**Table of volume per atom, formation energy and maximum atomic spin moment for crystals that contain silver**

We calculated the volume per atom, formation energy and maximum atomic spin moment of 9 crystals that contain silver with LDA in VASP. The table collects the results.

```
crystal              volume per atom (Å³)  formation energy (eV/atom)  max. spin moment of an atom (μB)
Mn6ZnAgN2 (P4/mmm)                 10.463                       -0.25                             2.680
Co4Cu3Ag (P-6m2)                   11.169                        0.27                             1.375
Zn2Co4AgAu (P2_1/m)                12.315                        0.19                             1.364
Zn2Co4AgAu (P2/m)                  12.317                        0.19                             1.346
CoCuAgSn (F-43m)                   14.199                        0.16                             0.000
MnGaAgPt (F-43m)                   14.373                       -0.10                             3.416
Cr2CuAgSe4 (Cm)                    18.751                       -0.20                             2.841
Cr3Ag3Te3Se2S (Cm)                 20.837                       -0.11                             2.791
GdAg (CsCl type)                   22.663                       -0.32                             6.782
```

Of all entries, Co4Cu3Ag has the highest formation energy and GdAg the lowest formation energy, with 0.27 eV/atom and -0.32 eV/atom. As a tendency, a smaller maximum atomic spin moment is found together with a higher formation energy.

Compared with CoCuAgSn, Co4Cu3Ag has the higher formation energy (0.27 eV/atom against 0.16 eV/atom), yet its maximum atomic spin moment is larger, at 1.375 μB against 0.000 μB. MnGaAgPt is a further exception: its formation energy is higher than that of Mn6ZnAgN2 (-0.10 eV/atom vs. -0.25 eV/atom), yet its maximum atomic spin moment is larger than that of Mn6ZnAgN2 (3.416 μB vs. 2.680 μB). For the 4 crystals that contain cobalt, the mean formation energy is 0.20 eV/atom, compared with -0.20 eV/atom for the rest.

As LDA usually underestimates volumes slightly, the calculated densities tend to be slightly too high. Not all of these crystals are necessarily accessible in practice. Some exist only on paper, and the calculations do not settle this.